### Bulk modulus, Debye temperature and Poisson's ratio in a set of crystals that contain fluorine

Below are 9 crystals that contain fluorine. Their bulk modulus, Debye temperature and Poisson's ratio come from PBEsol calculations carried out in VASP.

| crystal | bulk modulus (GPa) | elastic Debye temperature (K) | Poisson's ratio |
|---|---|---|---|
| Sc3C2F (P-3m1) | 117.61 | 582.6 | 0.2667 |
| CaPbF4 (P4/mmm) | 80.77 | 309.5 | 0.3295 |
| KMnF3 (cubic perovskite) | 70.41 | 392.3 | 0.3223 |
| SrHF (P4/nmm) | 52.61 | 374.7 | 0.2588 |
| Li6H5F (C2/m) | 42.12 | 1018.6 | 0.1091 |
| ZnPdF6 (R-3) | 39.38 | 338.4 | 0.2191 |
| Cs2CuSbF6 (P4/mmm) | 28.61 | 205.7 | 0.2977 |
| K3SeF (Pm-3m) | 25.15 | 267.2 | 0.2406 |
| Rb4Br3F (Pm-3m) | 15.11 | 150.8 | 0.2815 |

The Debye temperature and the bulk modulus tend to rise together: a higher Debye temperature usually means a higher bulk modulus. Li6H5F and CaPbF4 go against this tendency: Li6H5F has the higher Debye temperature (1018.6 K against 309.5 K), yet its bulk modulus, 42.12 GPa, is lower than that of CaPbF4, 80.77 GPa.